The elastic constant C11, lattice parameter a, Young's modulus and Poisson's ratio of 9 crystals of space group R-3 were calculated with rVV10 in the unnamed plane-wave code and are tabulated below.

| crystal | C11 (GPa) | a (Å) | Young's modulus (GPa) | Poisson's ratio |
|---|---|---|---|---|
| ZrCu2Cl6 | 41 | 6.3615 | 22.1 | 0.3247 |
| CdAsSe3 | 72 | 6.7358 | 36.9 | 0.3000 |
| Cu2SnCl6 | 46 | 6.3956 | 24.1 | 0.3050 |
| ZnSiSe3 | 132 | 6.4204 | 44.3 | 0.3264 |
| MgAsSe3 | 80 | 6.5966 | 41.1 | 0.2631 |
| SiBiTe3 | 59 | 7.4359 | 34.7 | 0.2794 |
| La2MnCdO6 | 222 | 5.8513 | 97.6 | 0.3812 |
| InGeTe3 | 64 | 7.2950 | 33.0 | 0.2986 |
| MnGeTe3 | 78 | 6.9963 | 36.6 | 0.3092 |

The Poisson's ratio broadly runs against the lattice parameter a: crystals whose lattice parameter a is larger mostly have a lower Poisson's ratio. InGeTe3 departs from this: its lattice parameter a is larger than that of MgAsSe3 (7.2950 Å against 6.5966 Å), yet its Poisson's ratio is higher (0.2986 against 0.2631). The mean lattice parameter a is 7.2424 Å for the 3 crystals that contain tellurium and 6.3935 Å for the remainder. Of the crystals listed, SiBiTe3 has the largest lattice parameter a (7.4359 Å) and La2MnCdO6 the smallest lattice parameter a (5.8513 Å).